Crystals that contain carbon and their calculated bulk modulus, density and Young's modulus

For 10 crystals that contain carbon, the table gives the bulk modulus, density and Young's modulus. These are calculated values, obtained with PET-OMat-S in UPET.

```
crystal     structure  bulk modulus (GPa)  density (g/cm³)  Young's modulus (GPa)
Zr2Ti2CN3         R3m                 245             6.21                 365.09
Nb4C3N2          C2/m                 149             6.37                 235.47
Si2SnC5            Cm                 177             4.47                 247.43
ZnGeB2C        Pmn2_1                  96             4.51                 133.30
HgGeB2C        Pmn2_1                  84             6.83                  95.74
ZrHfNbCN2      P4/mmm                 249             9.38                 368.26
Al8Sn3C3         C2/m                  70             4.01                  62.08
TiTa2VC4         Pmmm                 284            10.04                 447.50
Al8SiCS2N4       Amm2                 123             2.78                 174.22
NbW2C3          P-6m2                 257            10.94                 203.53
```

The Young's modulus is highest for TiTa2VC4, at 447.50 GPa, and lowest for Al8Sn3C3, at 62.08 GPa. As a rule of thumb, a higher Young's modulus goes with a higher bulk modulus in this table, with some exceptions. Zr2Ti2CN3 and NbW2C3 go against the tendency. Although the Young's modulus of Zr2Ti2CN3 is higher (365.09 GPa versus 203.53 GPa), its bulk modulus is lower than that of NbW2C3 (245 GPa versus 257 GPa). It should be remembered that not all of these crystals are known to be makeable. Calculations of this kind cannot settle that, and some exist only on paper.